### Density and elastic constant C11 for a set of crystals that contain silver: calculated values

Listed below are 17 crystals that contain silver together with their density and elastic constant C11. Each value is the result of a PET-OMAD-S calculation performed in UPET.

```
crystal                density (g/cm³)  C11 (GPa)
LaMgAg2 (Heusler)                 6.74      62.77
AgBS2 (R3m)                       4.79      66.74
Mg2ZnAg (Heusler)                 5.29      71.45
CdAgSb (half-Heusler)             8.08      71.73
GaAg2BSe4 (I-4)                   5.94      91.77
InAgSe2 (R-3m)                    7.29     105.17
AlCu2Ag2 (I4mm)                   8.71     133.11
Al2AgPd (Heusler)                 7.48     137.43
Ag6AsP (P4/mmm)                   9.44     143.61
CuAg (P4/mmm)                    10.15     196.76
TiAgPtRu (F-43m)                 12.53     206.49
Ag6RhIr (P-6m2)                  12.33     216.00
CuAgRu (I4mm)                    10.94     265.59
AgPt (P4/mmm)                    16.07     323.81
CuAg3Ru4 (R-3m)                  11.50     339.65
TaAgN2 (R-3m)                    10.79     369.85
AgRu3 (P4/mmm)                   12.06     430.86
```

In general, the elastic constant C11 is higher where the density is higher, with some exceptions. The tendency does not hold for TiAgPtRu and TaAgN2: with 12.53 g/cm³ the density of TiAgPtRu is higher than the 10.79 g/cm³ of TaAgN2, while the elastic constant C11 of TiAgPtRu, 206.49 GPa, is lower than that of TaAgN2, 369.85 GPa.